### Table of formation energy and effective hole mass for crystals that contain tellurium

This table gives calculated values of the formation energy and effective hole mass for 17 crystals that contain tellurium, obtained with r2SCAN+D3(BJ) in VASP.

| crystal | structure | formation energy (eV/atom) | hole mass (mₑ) |
|---|---|---|---|
| TeH8C13 | P2/c | 0.04 | 2.214 |
| Ag2TeO3 | Pma2 | -0.62 | 1.540 |
| Li2TeO3 | Cmm2 | -1.74 | 1.268 |
| As2TeS2 | I4_1md | -0.01 | 1.162 |
| W3MoTe3SeS4 | Pm | -0.61 | 1.092 |
| Si2Sb2Te3S3 | P1 | -0.30 | 0.824 |
| Te2C | Pnma | 1.12 | 0.617 |
| GaSb3Te2Se3S | Cm | -0.27 | 0.586 |
| Sb4Te2Se3S | Cm | -0.24 | 0.569 |
| Al6Ga2Te3Se5 | Pm | -0.62 | 0.424 |
| BiSbTeSe2 | Cm | -0.31 | 0.413 |
| GaTeCl | Pnnm | -0.87 | 0.368 |
| TeSe11 | C2 | 0.00 | 0.365 |
| Al8Te3Se3S2 | Pm | -0.68 | 0.339 |
| Hf4TeSe3S4 | P1 | -1.65 | 0.297 |
| Sb2TeSe2 | R-3m | -0.20 | 0.245 |
| Ga2In2TeSe3 | P3m1 | -0.58 | 0.223 |

In this set of crystals, effective hole mass and formation energy appear to be unrelated. The mean effective hole mass is 0.455 mₑ for the 10 crystals that contain selenium and 1.142 mₑ for all others. The effective hole mass ranges from 0.223 mₑ for Ga2In2TeSe3 to 2.214 mₑ for TeH8C13.

A calculated result does not establish that a crystal can be made, and some of the crystals considered here exist only on paper.